## Interlayer binding energy, band gap and layer spacing across sheets that contain selenium

The table lists the interlayer binding energy, band gap and layer spacing of 10 sheets that contain selenium, calculated with PBE+D3(BJ) in GPAW.

```
crystal	form	binding energy of the two layers (J/m²)	band gap (eV)	layer spacing (Å)
SiSeS	turned 180°, Se over Se	0.34	0.40	5.903
HfSeS	parallel, S over S	0.39	0.64	5.960
ZrSeS	parallel, S over Zr	0.36	0.42	6.064
NbTeSe	turned 180°, Se over a hollow	0.66	0.00	6.359
TaSe2	turned 180°, Se over Ta	0.53	0.00	6.366
MoTeSe	parallel, Se over Te	0.36	0.78	7.286
In2SeS	turned 180°, S over Se	0.19	1.32	8.944
In2TeSe	turned 180°, Se over Te	0.19	0.86	9.343
GaSbSe2S	turned 180°, Se over S	0.23	0.49	9.864
BiSbTeSe2	parallel, Se over Se	0.22	0.74	10.735
```

A larger band gap tends to go with a lower interlayer binding energy. HfSeS and SiSeS are an exception. With 0.64 eV against 0.40 eV, HfSeS has the larger band gap, yet its interlayer binding energy of 0.39 J/m² is higher than the 0.34 J/m² of SiSeS.